The table below gives the surface energy and mean nearest-neighbour distance of 12 films with (11-20) faces, all calculated with rigid-ion Morse in LAMMPS 22 Jul 2025.

```
crystal,crystal structure,film,surface energy (J/m²),mean nearest-neighbour distance (Å)
SrCaO2(11-20),P-6m2,5.1 Å,1.18,2.3430
CaZnO2(11-20),R-3m,8.0 Å,1.31,2.1494
Sc2O3(11-20),R3m,6.8 Å,1.37,2.0600
Mg3ZnO4(11-20),R-3m,7.6 Å,2.00,2.0463
MnZnO2(11-20),P-6m2,7.1 Å,0.98,2.0285
MgSnO3(11-20),R-3,5.3 Å,1.83,1.9796
MgZn2O3(11-20),P3m1,9.6 Å,1.28,1.9336
MgZnO2(11-20),R3m,8.1 Å,1.28,1.9306
MgZn3O4(11-20),P3m1,6.6 Å,1.27,1.9293
CuScO2(11-20),P6_3/mmc,4.9 Å,1.21,1.9140
MgTiO3(11-20),R-3,10.2 Å,1.77,1.8937
Al2O3(11-20),R3m,9.1 Å,2.47,1.7577
```

In this table the highest surface energy belongs to Al2O3(11-20) (2.47 J/m²) and the lowest to MnZnO2(11-20) (0.98 J/m²). No consistent connection between the surface energy and the mean nearest-neighbour distance can be seen among these crystals.